# Crystals that contain phosphorus: minimum direct gaps

Here are 7 crystals that contain phosphorus with their minimum direct gaps. The values come from LDA calculations run in ABINIT. Before these calculations, the structures had been relaxed with PBEsol, which is another method. The mean atomic mass doesn't come out of the calculations at all. It is fixed by the formula.

\begin{tabular}{lrrr}
\hline
crystal & structure & mean atomic mass (u) & minimum direct gap (eV) \\
\hline
Al3GaP4 & Cm & 34 & 1.6 \\
K4HgP2 & R-3m & 60 & 1.0 \\
BaCdPF & P4/nmm & 75 & 1.0 \\
ScAlP2 & P3m1 & 33 & 1.7 \\
B2AsP & P3m1 & 32 & 2.4 \\
NaLi5P2 & P3m1 & 15 & 1.6 \\
Al2GaAsP2 & P3m1 & 43 & 1.5 \\
\hline
\end{tabular}

Going up in mean atomic mass, the minimum direct gap mostly goes down: a higher mean atomic mass tends to come with a smaller minimum direct gap. ScAlP2 and NaLi5P2 go against it. The mean atomic mass of ScAlP2 is higher than that of NaLi5P2 (33 u and 15 u), but the minimum direct gap of ScAlP2 is larger: 1.7 eV compared with 1.6 eV.